# Calculated mean nearest-neighbour distance, density and density of states near the Fermi level of crystals of space group P-6m2

We compute the mean nearest-neighbour distance, density and density of states near the Fermi level of 12 crystals of space group P-6m2 with rev-vdW-DF2, using VASP 6.6.1, and collect the results in the table below. Unlike the other columns, the mean atomic mass is not a calculated result. It follows from the formula alone.

| crystal | mean nearest-neighbour distance (Å) | density (g/cm³) | mean atomic mass (u) | DOS within 0.2 eV of the Fermi level (states/eV per atom) |
|---|---|---|---|---|
| ZnGa2GeO6 | 1.8934 | 5.617 | 37.3 | 0.076 |
| Tl2SbBr | 3.0276 | 5.944 | 152.6 | 0.282 |
| MoSnSe4 | 2.6584 | 6.394 | 88.4 | 0.328 |
| TaMoSe4 | 2.5734 | 7.696 | 98.8 | 0.437 |
| Ag4NCl | 2.5632 | 7.912 | 80.2 | 0.236 |
| TaTlSe4 | 2.7315 | 8.143 | 116.9 | 0.832 |
| TaMoTe4 | 2.7679 | 8.357 | 131.2 | 0.560 |
| MoBiF | 2.5901 | 9.192 | 108.0 | 0.781 |
| MoBiI | 2.8508 | 9.293 | 143.9 | 1.187 |
| Hf3GeSn2 | 2.8258 | 10.209 | 140.9 | 0.450 |
| WTeO | 2.4304 | 10.428 | 109.1 | 0.271 |
| WPH | 2.1274 | 10.556 | 71.9 | 0.278 |

The mean atomic mass and the mean nearest-neighbour distance follow a common trend: where the mean atomic mass is higher, the mean nearest-neighbour distance is usually larger too. WTeO and MoSnSe4 illustrate a departure: the mean atomic mass is 109.1 u for WTeO and 88.4 u for MoSnSe4, but the mean nearest-neighbour distance of WTeO (2.4304 Å) is smaller than that of MoSnSe4 (2.6584 Å). The table spans mean nearest-neighbour distance values between 1.8934 Å, for ZnGa2GeO6, and 3.0276 Å, for Tl2SbBr.